Calculated minimum direct gaps of 8 crystals that contain tellurium (r2SCAN0, VASP). Before these calculations, each structure was relaxed with r2SCAN. The mean atomic mass column comes from the formula alone.

```
crystal             mean atomic mass (u)  minimum direct gap (eV)
SnTe (rock salt)                   123.2                    0.922
CdCu2SnTe4 (I-42m)                 108.6                    1.430
Pb5Te2Se3 (R-3m)                   152.8                    1.660
ScGe4Bi3Te10 (Pm)                  124.4                    1.774
GaBiTeS2 (Imm2)                     94.1                    2.809
MgTe (NiAs type)                    76.0                    3.840
MgTe (rock salt)                    76.0                    4.100
MgTe (wurtzite)                     76.0                    4.341
```

At 4.341 eV, the minimum direct gap of MgTe (wurtzite) is the largest minimum direct gap in the table. At 0.922 eV, that of SnTe is the smallest minimum direct gap. As the minimum direct gap rises, the mean atomic mass mostly falls. Compared with SnTe, Pb5Te2Se3 has the larger minimum direct gap (1.660 eV against 0.922 eV), yet its mean atomic mass of 152.8 u is higher than the 123.2 u of SnTe. ScGe4Bi3Te10 and CdCu2SnTe4 also depart from the tendency: the minimum direct gap of ScGe4Bi3Te10 is larger (1.774 eV against 1.430 eV), but its mean atomic mass is higher (124.4 u against 108.6 u). Mean minimum direct gap: 4.094 eV for the 3 crystals that contain magnesium, 1.719 eV for the rest. Whether all of these crystals can be made does not follow from the calculations. Some are known only on paper.